For 7 crystals of three elements, the table gives the net spin moment per atom and density of states near the Fermi level as calculated with revPBE in FLEUR. Before these calculations, the structures were relaxed with PBE.

\begin{tabular}{lrrr}
\hline
crystal & structure & net moment per atom (μB) & DOS within 0.2 eV of the Fermi level (states/eV per atom) \\
\hline
LaFeS3 & cubic perovskite & 0.57 & 0.74 \\
Mn3Zn2Al & P4/mmm & 1.40 & 0.71 \\
Mn3Zn2Ga & P4/mmm & 1.42 & 0.66 \\
Mn3Zn2In & P4/mmm & 1.51 & 0.70 \\
DyTiSi & P4/nmm & 1.68 & 5.62 \\
Mn3Zn2Tl & P4/mmm & 1.73 & 0.67 \\
MnFe3Co2 & Cmmm & 2.15 & 0.74 \\
\hline
\end{tabular}

The highest density of states near the Fermi level belongs to DyTiSi (5.62 states/eV per atom), the lowest density of states near the Fermi level to Mn3Zn2Ga (0.66 states/eV per atom). Between the density of states near the Fermi level and the net spin moment per atom there is no clear relation in this data. For the 4 crystals that contain zinc, the density of states near the Fermi level averages 0.69 states/eV per atom, compared with 2.37 states/eV per atom for all others.